# Crystals with the rock-salt structure: Drude plasma energy, elastic constant C11 and maximum zone-centre phonon frequency without LO shift

Here we look at 7 crystals with the rock-salt structure. For each one, the table gives the Drude plasma energy, elastic constant C11 and maximum zone-centre phonon frequency without LO shift, calculated with PBE using VASP.

\begin{tabular}{lrrr}
\hline
crystal & Drude plasma energy (eV) & C11 (GPa) & max. phonon at Γ, no LO shift (cm⁻¹) \\
\hline
LaTe & 4.8 & 140 & 146.12 \\
MnS & 5.2 & 110 & 224.47 \\
LaSe & 5.3 & 170 & 176.24 \\
LaS & 5.7 & 194 & 252.49 \\
ScSe & 5.8 & 196 & 227.99 \\
ScS & 6.5 & 237 & 303.77 \\
LuS & 7.1 & 262 & 274.84 \\
\hline
\end{tabular}

The highest Drude plasma energy belongs to LuS (7.1 eV), and the lowest to LaTe (4.8 eV). As a general tendency, the elastic constant C11 is higher where the Drude plasma energy is higher. MnS and LaTe go against this. With 5.2 eV, MnS has the higher Drude plasma energy (for LaTe it is 4.8 eV), but the elastic constant C11 of MnS, 110 GPa, is lower than that of LaTe, 140 GPa. The crystals that contain lanthanum, 3 in all, have a mean Drude plasma energy of 5.3 eV, while the other crystals have a mean of 6.2 eV.